Computed minimum direct gap and formation energy for crystals that contain zinc

What follows are the calculated minimum direct gap and formation energy of 15 crystals that contain zinc. The method was PBE, and the program was ABINIT. The mean atomic mass is not a computed result. It follows directly from each formula. These results say nothing about whether each crystal can be made. Some of them are purely theoretical.

```
crystal            structure  minimum direct gap (eV)  formation energy (eV/atom)  mean atomic mass (u)
NaZnF3      cubic perovskite                    5.229                       −2.47                 29.07
ZnGa2O4               spinel                    2.509                       −1.74                 38.40
MgZnSn2O6                 R3                    1.945                       −1.74                 42.31
MgZn3S4                 Amm2                    2.174                       −0.96                 43.59
MgZn4S5                I-4m2                    2.194                       −0.93                 44.61
MgZn2CdS4                 Pm                    1.902                       −0.92                 49.46
ZnIn2O4               spinel                    1.199                       −1.47                 51.29
MgZn5Cd2S8              P3m1                    1.597                       −0.83                 52.03
ZnCd3S4                   Cm                    1.206                       −0.68                 66.36
MgZnTe2                P-4m2                    1.483                       −0.66                 86.22
ZnIn2Se4                 I-4                    0.970                       −0.60                 87.27
ZnCd3Se4                  Cm                    0.598                       −0.63                 89.81
Zn4BeTe5               I-4m2                    1.438                       −0.43                 90.85
ZnPbSe2                 P3m1                    1.339                       −0.50                107.63
ZnCd3Te4                  Cm                    0.671                       −0.45                114.13
```

The mean atomic mass and the formation energy mostly move together. A higher mean atomic mass usually comes with a higher formation energy. Compare ZnIn2O4 with MgZn4S5. The mean atomic mass is 51.29 u for ZnIn2O4 and 44.61 u for MgZn4S5. The formation energy is −1.47 eV/atom for ZnIn2O4 and −0.93 eV/atom for MgZn4S5. So ZnIn2O4 has the higher mean atomic mass but the lower formation energy.